**The outward shift of the neighbours and maximum shift of a host atom of bromine vacancies**

For 10 bromine vacancies, the outward shift of the neighbours and maximum shift of a host atom were calculated with PBE using VASP 6.6.1 and are given below.

\begin{tabular}{lrrrr}
\hline
crystal & crystal structure & defect & mean outward shift of neighbours (Å) & max. shift of a host atom (Å) \\
\hline
K5Br2Cl3 & C2/m & Br vacancy, cell of 29 atoms & -0.01 & 0.02 \\
CsLiBr2 & P4/nmm & Br vacancy (6-fold site), cell of 31 atoms & 0.00 & 0.02 \\
RbBr & rock salt & Br vacancy, cell of 31 atoms & 0.03 & 0.03 \\
NaBr & R-3m & Br vacancy, +1.5\% biaxial strain in the (111) plane, cell of 31 atoms & 0.05 & 0.05 \\
MoSBr & F-43m & Br vacancy, cell of 23 atoms & 0.05 & 0.09 \\
Cs6ZnCdBr10 & I-42m & Br vacancy (next to 8 Br and 6 Cs), cell of 35 atoms & -0.08 & 0.52 \\
Ag2BrCl & R-3m & Br vacancy, −1.5\% biaxial strain in the (0001) plane, cell of 27 atoms & 0.49 & 0.63 \\
KSn2Br5 & I4/mcm & Br vacancy (4-fold site), cell of 31 atoms & 0.18 & 0.75 \\
BeBr2 & P3\_121 & Br vacancy, cell of 26 atoms & 0.81 & 1.64 \\
KNaBr2F8 & I422 & Br vacancy, cell of 23 atoms & 0.92 & 1.90 \\
\hline
\end{tabular}

Among these crystals, the outward shift of the neighbours of the Br vacancy in KNaBr2F8 is largest, at 0.92 Å. That of the Br vacancy in Cs6ZnCdBr10 is smallest, at -0.08 Å. A larger outward shift of the neighbours mostly goes with a larger maximum shift of a host atom. The trend does not hold for the Br vacancy in RbBr and the Br vacancy in Cs6ZnCdBr10. Although the outward shift of the neighbours of the Br vacancy in RbBr is larger (0.03 Å versus -0.08 Å), its maximum shift of a host atom, 0.03 Å, is smaller than that of the Br vacancy in Cs6ZnCdBr10, 0.52 Å.